Density, formation energy, mean nearest-neighbour distance and minimum direct gap of crystals that contain antimony

The following table reports the density, formation energy, mean nearest-neighbour distance and minimum direct gap of 12 crystals that contain antimony. All values were computed at the rev-vdW-DF2 level with VASP.

| crystal | structure | density (g/cm³) | formation energy (eV/atom) | mean nearest-neighbour distance (Å) | minimum direct gap (eV) |
|---|---|---|---|---|---|
| Bi2Sb2Te5Se | Pm | 6.96 | -0.1961 | 2.9861 | 0.22 |
| Ge2Sb4Te7Se | Cm | 6.24 | -0.1219 | 2.9477 | 0.27 |
| Sb4Te4SeS | Cm | 6.11 | -0.1687 | 2.9191 | 0.29 |
| GeBiSbTe4 | Pm | 6.80 | -0.1410 | 3.0041 | 0.31 |
| Ge2Sb4Te5Se3 | Cm | 6.14 | -0.1577 | 2.9205 | 0.40 |
| CuSn2SbCl8 | P4mm | 3.63 | -0.7757 | 2.5953 | 0.46 |
| YGe2SbSe5 | P3m1 | 5.49 | -0.7026 | 2.7919 | 0.70 |
| Ge2SbS2I3 | Cmcm | 5.28 | -0.4786 | 2.7544 | 0.73 |
| Sn2SbS2Cl3 | Cmc2_1 | 3.92 | -0.7699 | 2.6440 | 1.00 |
| B3SbN2 | R32 | 3.45 | -0.3686 | 1.5932 | 1.05 |
| ScAlSb2O6 | Pmm2 | 5.35 | -2.3375 | 1.9488 | 1.21 |
| AlSbO3 | P4mm | 5.66 | -2.2668 | 1.9116 | 2.03 |

The mean nearest-neighbour distance ranges from 1.5932 Å for B3SbN2 to 3.0041 Å for GeBiSbTe4. The data indicate an inverse tendency: where the mean nearest-neighbour distance is larger, the minimum direct gap is mostly smaller. Not all crystals follow this pattern. The mean nearest-neighbour distance is larger for GeBiSbTe4 (3.0041 Å) than for Ge2Sb4Te7Se (2.9477 Å), whereas the minimum direct gap of GeBiSbTe4 (0.31 eV) is larger than that of Ge2Sb4Te7Se (0.27 eV). Despite a similar mean nearest-neighbour distance, 1.9488 Å for ScAlSb2O6 and 1.9116 Å for AlSbO3, the two crystals differ considerably in minimum direct gap: 1.21 eV and 2.03 eV.